The minimum direct gap and electron affinity of 6 films with (110) faces were calculated with SCAN, using VASP, and are collected in the table. Before these calculations, all structures were relaxed with PBE.

\begin{tabular}{lrrrr}
\hline
crystal & crystal structure & film & minimum direct gap (eV) & electron affinity (eV) \\
\hline
RbNaICl(110) & P4mm & 6.5 Å & 4.7 & 1.5 \\
AlN(110) & zinc blende & 9.3 Å & 3.3 & 2.9 \\
KAg3Se2(110) & C2/m & 12.7 Å & 1.9 & 3.2 \\
PbS(110) & rock salt & 8.5 Å & 1.7 & 3.3 \\
BP(110) & zinc blende & 8.0 Å & 1.4 & 5.1 \\
GaSb(110) & – & 11 Å, Sb at the surface & 0.6 & 4.2 \\
\hline
\end{tabular}

A larger minimum direct gap generally goes with a smaller electron affinity in this set. BP(110) and GaSb(110) run counter to this trend. The minimum direct gap is 1.4 eV for BP(110) and 0.6 eV for GaSb(110), whereas the electron affinity is 5.1 eV and 4.2 eV, so that the electron affinity of BP(110) is larger despite its larger minimum direct gap. The electron affinity ranges from 1.5 eV for RbNaICl(110) to 5.1 eV for BP(110).